### Films with (110) faces that contain oxygen: electron affinity and band gap

For 17 films with (110) faces that contain oxygen, this entry gives electron affinity and band gap as obtained from PBE calculations in VASP.

| crystal | crystal structure | film | electron affinity (eV) | band gap (eV) |
|---|---|---|---|---|
| HfO2(110) | I4_1/amd | 5.7 Å | 2.9 | 3.8 |
| ZrTiO4(110) | Pmc2_1 | 3.6 Å | 3.7 | 3.7 |
| SiO2(110) | I-42d | 7.1 Å | 4.6 | 3.6 |
| Si2N2O(110) | Cmc2_1 | 9.4 Å | 3.1 | 3.6 |
| TaBiO4(110) | I4_1/amd | 10.6 Å | 4.3 | 3.0 |
| HfTiO4(110) | I4_1/amd | 7.2 Å | 4.5 | 3.0 |
| V2Cd2O7(110) | C2/m | 16.6 Å | 4.6 | 2.5 |
| Mg3ZnO4(110) | P4/mmm | 10.7 Å | 2.5 | 2.4 |
| Ca4ZnO5(110) | I4/m | 15.9 Å | 1.3 | 2.3 |
| MgO(110) | rock salt | 13.5 Å | 2.6 | 2.1 |
| LaSO(110) | Cmce | 8.2 Å | 1.8 | 1.9 |
| BaSrO2(110) | P4/mmm | 10.9 Å | 1.1 | 1.9 |
| Ge2N2O(110) | Imm2 | 11.8 Å | 5.1 | 1.7 |
| BaO(110) | rock salt | 7.9 Å | 1.1 | 1.6 |
| Mg5Zn2O7(110) | – | 10 Å, Zn at the surface | 4.5 | 1.1 |
| CaZn2CdO4(110) | – | 9 Å, Ca at the surface | 3.6 | 0.3 |
| VCrO4(110) | Cmcm | 13.9 Å | 4.8 | 0.2 |

Sorting the table by band gap does not bring the electron affinities into any clear order.